Calculated minimum direct gap and effective electron mass for crystals that contain germanium

The minimum direct gap and effective electron mass of 13 crystals that contain germanium were computed at the mBJ level with VASP 6.6.1. The table below collects the results. Structural relaxation had been done earlier with PBEsol, and those structures were used as input. The mean atomic mass required no calculation. It was determined from the formula of each crystal. Whether each of these crystals can actually be made was not shown by the calculations. Some of them exist only on paper.

| crystal | structure | minimum direct gap (eV) | electron mass (mₑ) | mean atomic mass (u) |
|---|---|---|---|---|
| CdGeN2 | R-3m | 1.986 | 0.2 | 53 |
| SiGePb2O8 | Cmm2 | 0.823 | 0.2 | 54 |
| MgZnGe2O6 | R3 | 4.873 | 0.4 | 33 |
| Si3Ge3N8 | P-6 | 4.466 | 0.4 | 30 |
| HfGe2SnO8 | I-4 | 4.044 | 0.4 | 48 |
| In2SiGeO7 | Cm | 4.819 | 0.4 | 40 |
| SiGe5N8 | R-3m | 3.542 | 0.4 | 36 |
| Zn4SiGeO8 | I-4 | 4.422 | 0.4 | 35 |
| SiGeO4 | I-4m2 | 5.729 | 0.4 | 27 |
| GeSnO4 | C2 | 4.663 | 0.7 | 43 |
| Zr3GeO8 | Cm | 4.976 | 1.1 | 40 |
| Zr2GeO6 | C2 | 5.525 | 1.4 | 39 |
| ZrHfGe2O8 | I-4 | 5.641 | 1.9 | 45 |

Crystals with a larger minimum direct gap mostly had a larger effective electron mass as well. SiGeO4 was an exception when compared with GeSnO4. Its minimum direct gap was larger, 5.729 eV against 4.663 eV, and yet its effective electron mass was smaller, 0.4 mₑ against 0.7 mₑ.

Of all entries, the minimum direct gap of SiGeO4 was largest (5.729 eV), and that of SiGePb2O8 was smallest (0.823 eV). Of the entries, 3 contain zirconium. Their mean minimum direct gap was 5.381 eV, compared with 3.937 eV for the others.